# Point defects in crystals that contain tellurium: maximum shift of a host atom and outward shift of the neighbours

Listed here are 15 point defects in crystals that contain tellurium, each with its maximum shift of a host atom and outward shift of the neighbours as calculated in GPAW 26.7.0 at the PBEsol level.

\begin{tabular}{lrrrr}
\hline
crystal & crystal structure & defect & max. shift of a host atom (Å) & mean outward shift of neighbours (Å) \\
\hline
MnBi2Te4 & – & Bi-on-Mn antisite, sheet, cell of 28 atoms & 0.284 & 0.2 \\
GeSnTe2 & P4/mmm & Te vacancy (next to 2 Ge and 4 Sn), cell of 31 atoms & 0.273 & -0.2 \\
Li3NbTe2S2 & Cmm2 & S-on-Te antisite, cell of 32 atoms & 0.350 & -0.3 \\
BiSb3Te5Se & – & Sb vacancy (site 2 of 3), sheet, cell of 19 atoms & 1.431 & 0.0 \\
Zn7HgTe2S6 & P3m1 & Zn vacancy (site 1 of 7), cell of 47 atoms & 0.259 & -0.1 \\
Ge3TeSeS & Cm & Ge-on-Se antisite, cell of 24 atoms & 0.182 & -0.1 \\
Pb2TeS & P4/mmm & Te-on-S antisite, cell of 32 atoms & 0.156 & 0.1 \\
GeTe & R3m & Ge-on-Te antisite, −1.5\% biaxial strain in the (0001) plane, cell of 32 atoms & 0.307 & -0.2 \\
ZnHgTeSe & P2 & Te vacancy (next to 1 Hg and 3 Zn), cell of 23 atoms & 1.476 & 0.4 \\
HfTeS & – & S vacancy, sheet, cell of 35 atoms & 0.437 & 0.4 \\
LiInTe2 & P3m1 & Te vacancy (next to 1 In and 3 Li), cell of 35 atoms & 0.665 & -0.3 \\
Bi3SbTe6 & – & Bi-on-Te antisite (site 2 of 6), sheet, cell of 20 atoms & 0.086 & -0.1 \\
ScBiTe2Se & – & Te vacancy (next to 1 Bi and 2 Sc), sheet, cell of 19 atoms & 0.450 & -0.1 \\
Ga6Te2Se3S & – & Te-on-Se antisite (site 1 of 2), sheet, cell of 36 atoms & 0.070 & 0.1 \\
TlMo3Te3 & P6\_3/m & Te-on-Tl antisite, cell of 28 atoms & 0.118 & 0.0 \\
\hline
\end{tabular}

In this table the outward shift of the neighbours and the maximum shift of a host atom show no clear relation to each other.